# Crystals of four elements: minimum direct gaps

Below you'll find minimum direct gaps of 11 crystals of four elements, as calculated with HSE06 in VASP. Structures came from an earlier relaxation with rVV10. Keep in mind that the mean atomic mass is simply worked out from the formula.

```
crystal,structure,mean atomic mass (u),minimum direct gap (eV)
AlB2PN2,Cm,17.9,2.419
AlB2AsN2,Cm,25.3,2.212
Si4Sn4Te9S3,P1,91.6,1.603
GeSnSeS,Pm,75.6,1.391
InGeBiTe4,R3m,129.5,1.069
Ge4Sn4Te9S3,P1,100.5,0.976
YGaGe2Se5,P3m1,77.6,0.930
ScBiSb2Te6,Cm,126.3,0.912
GeSnBi4Te8,C2/m,146.3,0.769
ScGe2SbTe5,P3m1,105.6,0.689
PbSb2Te2S2,R-3m,110.0,0.461
```

In general, a larger minimum direct gap goes with a lower mean atomic mass in this table. Compare InGeBiTe4 with ScGe2SbTe5: InGeBiTe4 has the larger minimum direct gap, 1.069 eV against 0.689 eV, while its mean atomic mass of 129.5 u is higher than the 105.6 u of ScGe2SbTe5.